Crystals of three elements: Fermi velocity, formation energy and volume per atom

Here are the calculated Fermi velocity, formation energy and volume per atom of 10 crystals of three elements. Method: LAK, run in VASP.

| crystal | structure | mean Fermi velocity (×10⁵ m/s) | formation energy (eV/atom) | volume per atom (Å³) |
|---|---|---|---|---|
| TaMoC2 | P-3m1 | 3.86 | -0.0570 | 11.370 |
| NbCo2Ag | Heusler | 2.74 | 0.4849 | 14.213 |
| TaVSi2 | Pmmm | 6.01 | -0.1835 | 14.537 |
| ZrNiSi2 | P4/mmm | 4.87 | -0.3180 | 14.726 |
| NbCu2Pt | P4/mmm | 3.69 | -0.0593 | 15.061 |
| TiVSi2 | R-3m | 3.04 | -0.1348 | 15.671 |
| Ti2AlMo | Heusler | 3.32 | -0.3756 | 16.479 |
| ZrTiSi2 | P2/m | 3.93 | -0.4441 | 16.641 |
| TaW2Mo | F-43m | 7.67 | -0.0977 | 16.737 |
| Ca2AlSb | Amm2 | 3.33 | -0.5855 | 29.175 |

- Of all crystals here, TaW2Mo has the highest Fermi velocity (7.67 ×10⁵ m/s) and NbCo2Ag the lowest Fermi velocity (2.74 ×10⁵ m/s).
- In this set, the Fermi velocity does not follow the formation energy in any clear way.
- Crystals that contain tantalum (3 of them) average 5.85 ×10⁵ m/s in Fermi velocity, the rest 3.56 ×10⁵ m/s.